### Calculated formation energy, density and mean nearest-neighbour distance for crystals that contain palladium

The table lists the formation energy, density and mean nearest-neighbour distance of 10 crystals that contain palladium, calculated with PBE in Quantum ESPRESSO 7.5.

| crystal | formation energy (eV/atom) | density (g/cm³) | mean nearest-neighbour distance (Å) |
|---|---|---|---|
| BePdF6 (R-3) | −1.843 | 4.43 | 1.79 |
| LaPd2Sb2 (P4/nmm) | −0.864 | 8.45 | 2.82 |
| CoPdO2 (R-3m) | −0.839 | 7.74 | 1.94 |
| LiAl2Pd (Heusler) | −0.630 | 4.88 | 2.64 |
| ScTaPd2Sn2 (R3m) | −0.556 | 8.94 | 2.69 |
| NiPdSi (P3m1) | −0.462 | 7.95 | 2.34 |
| In2Pd3 (R-3m) | −0.365 | 10.23 | 2.73 |
| PdPtSi4 (R-3m) | −0.127 | 7.34 | 2.52 |
| Au2Pd (I4/mmm) | −0.075 | 16.28 | 2.84 |
| AgPd3 (Cu3Au type) | −0.023 | 11.16 | 2.82 |

The density and the formation energy tend to rise together: a higher density usually comes with a higher formation energy. LaPd2Sb2 and PdPtSi4 go against this tendency. LaPd2Sb2 has the higher density (8.45 g/cm³ against 7.34 g/cm³), yet its formation energy is lower: −0.864 eV/atom against −0.127 eV/atom. AgPd3 has the highest formation energy in the table, −0.023 eV/atom, and BePdF6 has the lowest formation energy, −1.843 eV/atom.

The calculated densities are probably slightly too low, because PBE usually gives slightly larger volumes than measured.